Below are 12 point defects in crystals that contain tin. For each one the table gives the outward shift of the neighbours, defect formation energy and maximum shift of a host atom, as calculated with SevenNet-0 in SevenNet.

| crystal | crystal structure | defect | mean outward shift of neighbours (Å) | defect formation energy (eV) | max. shift of a host atom (Å) |
|---|---|---|---|---|---|
| SnSiO4 | P-42_1m | Si vacancy, cell of 23 atoms | 0.181 | 12.971 | 0.643 |
| Si2Sn3 | R-3m | Sn vacancy (site 3 of 3), cell of 29 atoms | −0.483 | 0.663 | 0.518 |
| Sn4TeS7 | R3m | S-on-Sn antisite (next to 5 S and 1 Te), cell of 24 atoms | 0.012 | 2.133 | 0.465 |
| SrSnO3 | Imma | Sn vacancy, cell of 29 atoms | 0.082 | 9.926 | 0.286 |
| Si9Sn | R3m | Si vacancy (site 5 of 9), cell of 29 atoms | −0.158 | 2.296 | 0.283 |
| MgZnSn2O6 | R3 | Sn-on-Zn antisite, cell of 40 atoms | 0.190 | 1.664 | 0.208 |
| Si2Ge2SnC | P3m1 | Sn-on-Ge antisite (next to 4 Si), cell of 24 atoms | 0.147 | 0.665 | 0.171 |
| SiGe5Sn2 | R3m | Ge-on-Sn antisite (next to 1 Ge and 3 Sn), cell of 32 atoms | −0.147 | −0.153 | 0.162 |
| GeSnO4 | P2_1/c | Ge-on-Sn antisite, cell of 24 atoms | −0.109 | 0.949 | 0.127 |
| Zr2AuIrSn2 | R3m | Sn vacancy (10-fold site), cell of 23 atoms | −0.046 | 2.791 | 0.124 |
| GeSn3O8 | Pmmm | Sn vacancy (site 3 of 3), cell of 23 atoms | 0.021 | 11.651 | 0.046 |
| Hf2SnC | P6_3/mmc | Sn vacancy, cell of 31 atoms | 0.003 | 1.445 | 0.022 |

- At the top end of the maximum shift of a host atom range sits the Si vacancy in SnSiO4 with 0.643 Å, and at the bottom end sits the Sn vacancy in Hf2SnC with 0.022 Å.
- For these crystals, maximum shift of a host atom and defect formation energy do not follow each other in any clear way.
- A similar maximum shift of a host atom does not guarantee a similar defect formation energy. For the Sn vacancy in SrSnO3 the values are 0.286 Å and 9.926 eV, for the Si vacancy in Si9Sn they are 0.283 Å and 2.296 eV.
- Splitting the table, the 4 entries that contain germanium come out at a mean maximum shift of a host atom of 0.127 Å, compared with 0.319 Å for the remainder.

The defects here carry no charge. Energies are given for atoms exchanged with the pure elements.